This entry collects 11 films that contain ruthenium. For each one I list the mean nearest-neighbour distance and surface energy, calculated in UPET 0.3.1 at the PET-OMat-S level.

```
crystal         crystal structure   film  mean nearest-neighbour distance (Å)  surface energy (J/m²)
ZnRu2Si(110)               P4/mmm  8.2 Å                                 2.51                    1.8
RuWN(100)                  P4/nmm  5.6 Å                                 2.04                    2.4
Na2CoRuO4(010)               C2/m  7.6 Å                                 2.05                    1.1
RuWO4(100)                P-42_1m  4.8 Å                                 1.90                    1.5
Nb7Ru(100)                 I4/mmm  6.9 Å                                 2.75                    2.2
RuO2(001)                    Pa-3  7.2 Å                                 1.93                    1.5
NiCuIrRu(110)                Pmm2  8.7 Å                                 2.55                    2.0
YRu2Si2(100)               I4/mmm  8.3 Å                                 2.51                    2.2
Sc3RuC4(100)                 Immm  6.6 Å                                 1.84                    1.5
FeRu2Pb(110)              Heusler  6.6 Å                                 2.61                    1.4
Al4CoRu(11-20)               R-3m  4.1 Å                                 2.38                    1.4
```

Of all rows, RuWN(100) shows the highest surface energy, at 2.4 J/m². The lowest surface energy belongs to Na2CoRuO4(010), at 1.1 J/m². The surface energy does not follow the mean nearest-neighbour distance in any obvious way here.

Taking only the 3 crystals that contain oxygen, I get a mean surface energy of 1.4 J/m². The others give 1.9 J/m². The mean nearest-neighbour distance hardly separates RuWN(100) from Na2CoRuO4(010) (2.04 Å against 2.05 Å), while the surface energy does: 2.4 J/m² against 1.1 J/m².